Here are 14 point defects in crystals that contain phosphorus with their maximum shift of a host atom and defect formation energy. These values come from MACE-MPA-0 calculations run in MACE.

```
crystal     crystal structure                                           defect  max. shift of a host atom (Å)  defect formation energy (eV)
Ga6Sb2AsP3                 C2                     Sb vacancy, cell of 47 atoms                            0.7                           1.6
InPS4                     I-4                 S interstitial, cell of 31 atoms                            0.6                           0.9
GaIn5Sb2P4               C222               Sb-on-P antisite, cell of 24 atoms                            0.2                           0.4
ZrFe4P2              P4_2/mnm                     Fe vacancy, cell of 27 atoms                            0.2                           1.2
GaIn3P4                   R3m                Li interstitial, cell of 33 atoms                            0.1                          -0.2
GaP                      R-3m                     Ga vacancy, cell of 27 atoms                            0.4                           2.3
MoAsP                      Cm                Mo interstitial, cell of 37 atoms                            0.3                           1.9
Li3PSe2S2             P-42_1m                      S vacancy, cell of 31 atoms                            0.8                           1.1
B3P2N                    Imm2  P-on-B antisite (next to 2 N), cell of 30 atoms                            0.2                           1.2
Al4PN3                   P3m1                Li interstitial, cell of 33 atoms                            0.1                           0.7
LaNi2P2                I4/mmm                      P vacancy, cell of 24 atoms                            0.4                           2.3
TaNbP2                   Imm2                     Nb vacancy, cell of 35 atoms                            0.1                           3.1
InPt5P                 P4/mmm                      P vacancy, cell of 27 atoms                            0.1                           2.8
Al2GaAs2P                Imm2                     As vacancy, cell of 29 atoms                            0.4                           3.2
```

For these crystals, knowing the maximum shift of a host atom doesn't tell you much about the defect formation energy. For clarity: the defects carry no charge, and the energies assume atoms are exchanged with the pure elements.